Each row of the table is one of 10 crystals of space group Imm2 that contain oxygen. The columns hold mean nearest-neighbour distance, bulk modulus and Young's modulus, and these were computed in MACE 0.3.16 with MACE-MPA-0.

| crystal | mean nearest-neighbour distance (Å) | bulk modulus (GPa) | Young's modulus (GPa) |
|---|---|---|---|
| Hf2Ti4TaNbO16 | 1.97 | 180.8 | 214.11 |
| HfTi2NbO8 | 1.96 | 166.7 | 193.18 |
| CaMg3CdO5 | 2.18 | 130.0 | 189.10 |
| Mg3CdSn2O8 | 2.08 | 127.8 | 145.19 |
| Zn6CuO7 | 1.99 | 124.5 | 92.93 |
| Zn4CdO5 | 2.02 | 117.6 | 95.54 |
| NbVO4 | 1.91 | 117.0 | 56.29 |
| In4AgAu3O8 | 2.11 | 105.2 | 96.32 |
| AlGaIn2O6 | 1.88 | 96.4 | 101.37 |
| Zn3SeO2 | 2.09 | 94.1 | 84.16 |

The mean nearest-neighbour distance is largest for CaMg3CdO5 (2.18 Å) and smallest for AlGaIn2O6 (1.88 Å). The mean nearest-neighbour distance and the Young's modulus show no clear relation in this table. These results come from calculations alone. They do not show that all of the crystals can be made, and some have only ever existed on paper.